This memo covers 11 crystals of space group Imm2. For each one the table gives the formation energy and density, calculated with RPBE in SIESTA 5.4.2.

\begin{tabular}{lrr}
\hline
crystal & formation energy (eV/atom) & density (g/cm³) \\
\hline
HfTi2SnO8 & -2.61 & 6.0 \\
Zr3HfTiN5 & -1.74 & 8.0 \\
ZrHfTi3N5 & -1.72 & 7.4 \\
ScAlGaN3 & -0.98 & 5.0 \\
YAlGaN3 & -0.82 & 5.5 \\
PdPtCl8 & -0.40 & 3.9 \\
PdPtBr8 & -0.34 & 5.2 \\
Ga3SbP2 & -0.30 & 4.4 \\
AlGaInN3 & -0.17 & 6.5 \\
TiNbMo2 & -0.12 & 8.2 \\
NbWMo2 & -0.08 & 11.7 \\
\hline
\end{tabular}

I see no clear relation between formation energy and density in this table. I split the table into the 3 crystals that contain hafnium and the remainder. The mean formation energy is −2.02 eV/atom in the first group and −0.40 eV/atom in the second. I find the highest formation energy for NbWMo2, −0.08 eV/atom, and the lowest formation energy for HfTi2SnO8, −2.61 eV/atom.